# Calculated volume per atom and transverse speed of sound for crystals of four elements

This brief collects calculated values of volume per atom and transverse speed of sound for 12 crystals of four elements. All calculations were done with PET-OMAD-S in UPET.

| crystal | structure | volume per atom (Å³) | transverse speed of sound (km/s) |
|---|---|---|---|
| W2MoSi4Ge2 | Fmm2 | 13.86 | 4.0 |
| Mg2GeSnP4 | I-4 | 23.36 | 2.9 |
| Li6CrSiO8 | Pm | 10.22 | 3.8 |
| Zr5Hf3C2N6 | Pm | 11.86 | 3.9 |
| CdHg2SeS2 | Cmc2_1 | 26.20 | 1.4 |
| K4Li4Te3S | I4mm | 27.23 | 2.1 |
| Sc3Ga2InN6 | Cm | 10.90 | 4.4 |
| Mg2Zn3Te3Se2 | R3m | 27.40 | 1.9 |
| TaNbMo2As8 | Cm | 17.14 | 3.1 |
| NbWAsP3 | Cm | 15.56 | 3.5 |
| HgPbTeS | P4/mmm | 26.94 | 1.5 |
| Li2Cu2TeSe | P4mm | 17.02 | 1.8 |

As a rule, the transverse speed of sound is lower where the volume per atom is larger, though the trend is not strict. The trend does not hold for Mg2Zn3Te3Se2 and CdHg2SeS2. Although Mg2Zn3Te3Se2 has a larger volume per atom (27.40 Å³ versus 26.20 Å³), its transverse speed of sound is higher, at 1.9 km/s compared with 1.4 km/s. The 3 crystals that contain sulfur have a mean transverse speed of sound of 1.7 km/s, while the others have a mean of 3.3 km/s.